### Minimum direct gap, ionisation energy and electron affinity for a set of films that contain aluminium

For 8 films that contain aluminium, the minimum direct gap, ionisation energy and electron affinity were calculated with LDA. The calculations were run in VASP, and the results are collected in the table below. The geometries used here come from an earlier relaxation with PBE.

<table>
<tr><th>crystal</th><th>crystal structure</th><th>film</th><th>minimum direct gap (eV)</th><th>ionisation energy (eV)</th><th>electron affinity (eV)</th></tr>
<tr><td>AlIn5N6(10-10)</td><td>P31m</td><td>15.8 Å</td><td>0.5</td><td>5.68</td><td>5.23</td></tr>
<tr><td>AlAs(110)</td><td>zinc blende</td><td>6.1 Å</td><td>0.6</td><td>5.56</td><td>5.25</td></tr>
<tr><td>KAlMo2O8(10-10)</td><td>P-3m1</td><td>9.7 Å</td><td>0.7</td><td>6.67</td><td>6.08</td></tr>
<tr><td>GaAlAs2(11-20)</td><td>R3m</td><td>8.1 Å</td><td>1.3</td><td>5.38</td><td>4.33</td></tr>
<tr><td>AlIn2As3(100)</td><td>I-4m2</td><td>4.3 Å</td><td>1.5</td><td>5.40</td><td>3.95</td></tr>
<tr><td>AlH3(010)</td><td>Pnnm</td><td>11.1 Å</td><td>2.6</td><td>6.27</td><td>3.71</td></tr>
<tr><td>AlN(11-20)</td><td>wurtzite</td><td>9.4 Å</td><td>2.9</td><td>6.13</td><td>3.19</td></tr>
<tr><td>AlGaO3(0001)</td><td>R-3</td><td>8.9 Å</td><td>3.4</td><td>6.95</td><td>3.53</td></tr>
</table>

The electron affinity and the minimum direct gap tend to move in opposite directions. The tendency does not hold for KAlMo2O8(10-10) and AlIn5N6(10-10). Of the two, KAlMo2O8(10-10) has the larger electron affinity, at 6.08 eV compared with 5.23 eV. Its minimum direct gap, however, is larger: 0.7 eV compared with 0.5 eV.